### Table of mean nearest-neighbour distance, bulk modulus and elastic constant C13 for crystals of four elements

The table lists the calculated mean nearest-neighbour distance, bulk modulus and elastic constant C13 of 11 crystals of four elements, obtained with PET-OMat-S in UPET. Whether each of these crystals can be made is not shown by such calculations. Some of them exist only on paper.

| crystal | structure | mean nearest-neighbour distance (Å) | bulk modulus (GPa) | C13 (GPa) |
|---|---|---|---|---|
| TiVCrN3 | P3m1 | 2.0630 | 247.89 | 174.2 |
| NbCrMo2C2 | P3m1 | 2.0835 | 235.13 | 152.3 |
| Hf2Ti2NbN5 | R3m | 2.1895 | 266.44 | 198.1 |
| TiGeSnC | P3m1 | 2.2016 | 81.98 | 65.2 |
| Ga2BSbAs2 | P3m1 | 2.3194 | 67.95 | 30.1 |
| Mg3Cu3SeS5 | P3m1 | 2.3431 | 62.04 | 44.9 |
| ScTiInC | P-6m2 | 2.4259 | 96.90 | 33.2 |
| CrCd2FePt2 | R3m | 2.6873 | 91.42 | 96.7 |
| TiNiBi2Te6 | R3 | 2.7919 | 43.29 | 32.8 |
| Cd4SnSe3S2 | R-3m | 2.8315 | 59.59 | 43.0 |
| Ba2AgAuP2 | P-6m2 | 2.8773 | 55.50 | 31.7 |

A larger mean nearest-neighbour distance tends to go with a lower bulk modulus. Although the mean nearest-neighbour distance of ScTiInC is larger than that of TiGeSnC (2.4259 Å against 2.2016 Å), its bulk modulus is higher (96.90 GPa against 81.98 GPa).